### Calculated ionisation energy, electron affinity and minimum direct gap for films with (11-20) faces

Below are 9 films with (11-20) faces. For each, the table gives ionisation energy, electron affinity and minimum direct gap, calculated with PBE in VASP 6.6.1. All structures come from an earlier relaxation with PBEsol.

```
crystal             crystal structure                    film  ionisation energy (eV)  electron affinity (eV)  minimum direct gap (eV)
AlTlSeS(11-20)                    R3m                   7.3 Å                     5.5                     4.3                      1.3
Zn2Cd2Te3Se(11-20)                  –  9 Å, Se at the surface                     5.4                     3.9                      1.5
Al4GaSbAs4(11-20)                 R3m                   8.2 Å                     5.1                     4.2                      1.2
Si3Ge2Sn(11-20)                  P3m1         4.0 Å, H-capped                     5.0                     2.9                      2.1
Si3Sn(11-20)                      R3m         6.0 Å, H-capped                     4.8                     3.4                      1.5
SnC(11-20)                   wurtzite         8.9 Å, H-capped                     4.6                     2.4                      2.2
Sn2SeS(11-20)                    R-3m                   8.3 Å                     4.5                     3.7                      0.9
Ge(11-20)                    P6_3/mmc        12.0 Å, H-capped                     4.4                     3.5                      1.0
LaYO3(11-20)                     P3m1                   7.6 Å                     4.2                     1.3                      3.1
```

Compare the two ends. AlTlSeS(11-20) shows the largest electron affinity, 4.3 eV. LaYO3(11-20) shows the smallest electron affinity, 1.3 eV. Crystals with a larger electron affinity mostly have a higher ionisation energy as well. The trend is not strict. Not every crystal fits. Sn2SeS(11-20) has a larger electron affinity than Si3Ge2Sn(11-20) (3.7 eV against 2.9 eV), but a lower ionisation energy (4.5 eV against 5.0 eV). Look also at Ge(11-20) and SnC(11-20). With 3.5 eV, Ge(11-20) has the larger electron affinity of the two, while SnC(11-20) has 2.4 eV. In ionisation energy, though, Ge(11-20) comes out lower, with 4.4 eV against 4.6 eV for SnC(11-20). Group the crystals by whether they contain selenium. There are 3 that do, with a mean electron affinity of 4.0 eV. The others have a mean of 3.0 eV.